# Computed band gap, electron affinity and ionisation energy for films with (001) faces

For 7 films with (001) faces, the band gap, electron affinity and ionisation energy given below were calculated at the optB86b-vdW level using VASP. The geometries were not optimised in these runs but taken from relaxations performed with r2SCAN.

```
crystal,crystal structure,film,band gap (eV),electron affinity (eV),ionisation energy (eV)
Ta2O5(001),C2/c,5.4 Å,2.73,4.94,7.7
BiVO4(001),I4_1/a,11.6 Å,2.20,5.17,7.4
SrWO4(001),I4_1/a,11.8 Å,4.27,3.07,7.3
TaInO4(001),P2/c,10.3 Å,2.75,4.15,6.9
TiO2(001),Pnma,18.0 Å,2.57,4.18,6.8
PbF2(001),P4_12_12,6.0 Å,4.11,2.04,6.2
BaO2(001),I4/mmm,13.5 Å,2.42,2.16,4.6
```

In terms of ionisation energy, Ta2O5(001) (7.7 eV) and BaO2(001) (4.6 eV) mark the two ends of the range. A larger electron affinity is, for the most part, accompanied by a higher ionisation energy. TiO2(001) and SrWO4(001) run against this tendency. The electron affinity of TiO2(001) is larger (4.18 eV against 3.07 eV), yet its ionisation energy is lower (6.8 eV against 7.3 eV).